# Computed values for crystals of two elements: band gaps

Using mBJ as implemented in VASP 6.6.1, the band gaps were computed for 9 crystals of two elements. The table summarizes these values. Before these calculations, the structures had been relaxed with PBEsol. While the other quantities were calculated, the mean atomic mass is obtained simply from the formula.

| crystal | structure | mean atomic mass (u) | band gap (eV) |
|---|---|---|---|
| CdS | P6_3mc | 72.2 | 2.687 |
| Au2S3 | Fdd2 | 98.0 | 0.724 |
| AlAs | wurtzite | 51.0 | 2.382 |
| Si5Ge7 | Cm | 54.1 | 0.826 |
| SnO2 | Pbcn | 50.2 | 2.810 |
| CaO | rock salt | 28.0 | 5.275 |
| Si3N4 | Fd-3m | 20.0 | 4.731 |
| HfSe2 | P4_2/nmc | 112.1 | 0.884 |
| GaF3 | R-3c | 31.7 | 8.746 |

Among the crystals in the table, GaF3 has the largest band gap, at 8.746 eV, and Au2S3 the smallest, at 0.724 eV. As a rule, though not without exceptions, the crystals whose band gap is larger are those whose mean atomic mass is lower. A case that does not fit is that of GaF3 and Si3N4. The band gap is 8.746 eV for GaF3 and 4.731 eV for Si3N4, and the mean atomic mass is 31.7 u and 20.0 u, so the crystal with the larger band gap here has the higher mean atomic mass.